# Calculated mean nearest-neighbour distance and density of crystals of four elements

Using the unnamed code with r2SCAN, I obtained mean nearest-neighbour distance and density for 11 crystals of four elements. These are listed in the table. I derived the mean atomic mass from each formula. It is not a calculated result.

<table>
<tr><th>crystal</th><th>structure</th><th>mean nearest-neighbour distance (Å)</th><th>mean atomic mass (u)</th><th>density (g/cm³)</th></tr>
<tr><td>Ge3Pb3Te5S</td><td>Pmmm</td><td>3.0649</td><td>126</td><td>6.950</td></tr>
<tr><td>TiTa2CrW2</td><td>C2/m</td><td>2.6851</td><td>138</td><td>14.148</td></tr>
<tr><td>AlInSn4N2</td><td>P-6m2</td><td>2.5833</td><td>81</td><td>6.568</td></tr>
<tr><td>CoCuSbP</td><td>P3m1</td><td>2.3604</td><td>69</td><td>7.319</td></tr>
<tr><td>Li6WSiS8</td><td>P-42m</td><td>2.2650</td><td>32</td><td>1.987</td></tr>
<tr><td>Ba4Zr3TiO12</td><td>P4/mmm</td><td>2.2239</td><td>53</td><td>6.142</td></tr>
<tr><td>NaSr2Ta3O10</td><td>P4/mmm</td><td>2.0753</td><td>56</td><td>6.451</td></tr>
<tr><td>AlGaPN</td><td>P222_1</td><td>2.0677</td><td>35</td><td>3.886</td></tr>
<tr><td>ZnAl2PbO6</td><td>P-6m2</td><td>2.0044</td><td>42</td><td>6.098</td></tr>
<tr><td>Ti2CoNiO6</td><td>R3</td><td>1.9029</td><td>31</td><td>5.083</td></tr>
<tr><td>MgInPO5</td><td>P2_1/c</td><td>1.6986</td><td>31</td><td>4.073</td></tr>
</table>

Of all the crystals, Ge3Pb3Te5S has the largest mean nearest-neighbour distance, at 3.0649 Å, and MgInPO5 has the smallest, at 1.6986 Å. As a rule, the mean nearest-neighbour distance is larger where the mean atomic mass is higher, though not in every case. NaSr2Ta3O10 and Li6WSiS8 are an exception. NaSr2Ta3O10 has the higher mean atomic mass (56 u against 32 u). Yet its mean nearest-neighbour distance is smaller, at 2.0753 Å against 2.2650 Å. Whether every crystal listed here can actually be made is not settled by calculations of this kind. Some are known only on paper.